## Elastic constant C11 and elastic constant C33 of crystals that contain nitrogen

Using PBEsol as implemented in VASP, the elastic constant C11 and elastic constant C33 of 13 crystals that contain nitrogen were calculated. The results are shown below. The mean atomic mass is taken from the formula of each crystal, not from the calculations.

```
crystal	structure	mean atomic mass (u)	C11 (GPa)	C33 (GPa)
AgAu2N	P4/mmm	129.0	224.2	159.5
Lu2InN3	P-3m1	84.5	360.3	343.8
In3SbN2	I-4m2	82.4	95.3	95.5
ZrHfN2	R-3m	74.4	489.7	436.6
TaNb2N3	R32	68.1	625.8	826.1
WMo3N4	P-3m1	66.0	659.0	814.1
WMo3N4	P-6m2	66.0	662.2	809.3
Hf2CN4	P-3m1	60.7	239.2	345.2
Y2GaN3	I4/mmm	48.3	307.1	302.6
ScGaInN3	P3m1	45.3	380.5	402.4
Ti2InN3	P-3m1	42.1	448.3	425.2
SrCa2N2	P-3m1	39.2	126.7	75.0
Ga2InB2N5	I-4m2	34.6	426.4	421.5
```

The elastic constant C11 and the elastic constant C33 tend to rise together: a higher elastic constant C11 usually comes with a higher elastic constant C33. Not every pair follows the pattern. For WMo3N4 (P-6m2) and TaNb2N3, the elastic constants C11 are 662.2 GPa and 625.8 GPa, so WMo3N4 (P-6m2) has the higher elastic constant C11, yet the elastic constants C33 are 809.3 GPa and 826.1 GPa, and the elastic constant C33 of WMo3N4 (P-6m2) is the lower one. The elastic constant C33 is highest for TaNb2N3 and lowest for SrCa2N2, with values of 826.1 GPa and 75.0 GPa.